## Results for crystals of three elements: densities of states near the Fermi level

For 9 crystals of three elements, the densities of states near the Fermi level were calculated with rev-vdW-DF2 using Quantum ESPRESSO. The results are collected in the following table. Mean atomic masses are included for reference. They follow from the formula and are not outputs of the calculations.

```
crystal,structure,DOS within 0.2 eV of the Fermi level (states/eV per atom),mean atomic mass (u)
GaAuH4,Cmmm,0.013,45.12
Si2GeC2,Imm2,0.176,30.56
SiGeC,P-3m1,0.188,37.58
B2TeC,R3m,0.207,40.31
WPH,P-6m2,0.277,71.94
Pt3TeSe5,P31m,0.282,123.08
GaPSe3,R-3,0.440,67.52
TaMoS4,Pm,0.447,67.52
PtWTe4,P2/m,0.620,148.22
```

Of the crystals in the table, PtWTe4 has the highest density of states near the Fermi level at 0.620 states/eV per atom, and GaAuH4 the lowest at 0.013 states/eV per atom. As a rule, the crystals whose mean atomic mass is higher are also those whose density of states near the Fermi level is higher. The tendency is not without exceptions. The tendency does not hold for GaAuH4 and SiGeC: with 45.12 u the mean atomic mass of GaAuH4 is higher than the 37.58 u of SiGeC, while the density of states near the Fermi level of GaAuH4, 0.013 states/eV per atom, is lower than that of SiGeC, 0.188 states/eV per atom. The comparison of Pt3TeSe5 with TaMoS4 gives a further counterexample. Here Pt3TeSe5 has the higher mean atomic mass (123.08 u versus 67.52 u), and its density of states near the Fermi level, at 0.282 states/eV per atom, is nevertheless lower than the value of 0.447 states/eV per atom for TaMoS4. Dividing the table into the 3 crystals that contain carbon and the remainder gives mean densities of states near the Fermi level of 0.190 states/eV per atom and 0.346 states/eV per atom, respectively.